The formation energy, lattice parameter a and band gap of crystals of space group R-3m that contain bromine

The table below holds 12 crystals of space group R-3m that contain bromine. Its columns give the formation energy, lattice parameter a and band gap. The values come from calculations with PBEsol in Quantum ESPRESSO. The column for mean atomic mass comes from the chemical formula alone.

| crystal | formation energy (eV/atom) | a (Å) | mean atomic mass (u) | band gap (eV) |
|---|---|---|---|---|
| Ba10P5Br4Cl | -1.6591 | 4.6236 | 94.16 | 1.086 |
| InCuBr4 | -0.5277 | 5.6874 | 83.00 | 0.534 |
| Na5BrCl4 | -1.8191 | 4.0134 | 33.67 | 4.138 |
| Li4BrN | -0.8579 | 3.6898 | 20.28 | 1.698 |
| Li5BrCl4 | -1.8455 | 3.6336 | 25.64 | 5.101 |
| Sr2BBrN2 | -1.4978 | 4.0779 | 48.99 | 2.412 |
| Ba10Br4N5Cl | -1.3596 | 4.0847 | 89.92 | 0.970 |
| K5BrCl4 | -1.9755 | 4.4546 | 41.72 | 4.552 |
| Mn2PBr | -0.2450 | 3.6172 | 55.19 | 0.000 |
| Sr10As5Br4Cl | -1.6647 | 4.4914 | 80.29 | 1.277 |
| K2BrCl | -1.9284 | 4.5034 | 48.39 | 4.533 |
| Ba10As5Br4Cl | -1.6818 | 4.7110 | 105.15 | 1.025 |

InCuBr4 has the largest lattice parameter a here, 5.6874 Å. Mn2PBr has the smallest, 3.6172 Å. The lattice parameter a and the mean atomic mass tend to go together. A larger lattice parameter a mostly comes with a higher mean atomic mass.

One exception is Na5BrCl4 against Mn2PBr. Na5BrCl4 has the larger lattice parameter a (4.0134 Å against 3.6172 Å). Yet its mean atomic mass is lower: 33.67 u against 55.19 u. We see the same break with K2BrCl and Ba10Br4N5Cl. For K2BrCl, the lattice parameter a is 4.5034 Å. For Ba10Br4N5Cl, it is 4.0847 Å. So K2BrCl has the larger lattice parameter a of the two. Still, its mean atomic mass is lower: 48.39 u for K2BrCl and 89.92 u for Ba10Br4N5Cl. Down one group, in the series Li5BrCl4 3.6336 Å, Na5BrCl4 4.0134 Å, K5BrCl4 4.4546 Å, the lattice parameter a increases steadily. The lattice parameter a of K5BrCl4 is 4.4546 Å, and that of Sr10As5Br4Cl is 4.4914 Å. These are close. The mean atomic mass is not: 41.72 u for K5BrCl4, 80.29 u for Sr10As5Br4Cl. Band gaps calculated with PBEsol are usually smaller than measured ones.